Formation energy and Young's modulus of crystals that contain silicon

For each of 14 crystals that contain silicon, we calculated the formation energy and Young's modulus with PET-OMat-S, using UPET.

```
crystal       structure  formation energy (eV/atom)  Young's modulus (GPa)
ZrPtRuSi2         I-4m2                     -0.8557                    222
LaCeCo2Si2         P4mm                     -0.6644                    125
Ti2TaNiSi4           Pm                     -0.4865                    178
Ti3NbSi4Ge4          C2                     -0.4686                    231
HfNiSi2          P4/mmm                     -0.4359                    143
NbReSi4            C2/m                     -0.4265                    377
Co2Ni2PdSi10       Imm2                     -0.3753                    109
TiNi6SiGe5        P-6m2                     -0.3588                    165
Au2SiS3              Cc                     -0.3498                     29
MgSiAs2          Pna2_1                     -0.3022                     71
La3InSi           Pm-3m                     -0.2606                     58
MgSiSbAs            P-4                     -0.1430                     54
SiSn6Pb5             P1                      0.1877                     35
Si5Sn2Pb             Pm                      0.2034                     87
```

The highest Young's modulus in the table, 377 GPa, is found for NbReSi4. At the other end, Au2SiS3 has the lowest Young's modulus, 29 GPa. In this set, a higher Young's modulus generally comes with a lower formation energy, although the relation is not strict. The trend has exceptions. Si5Sn2Pb has a higher Young's modulus than Au2SiS3 (87 GPa against 29 GPa), yet its formation energy, 0.2034 eV/atom, is higher than that of Au2SiS3, -0.3498 eV/atom.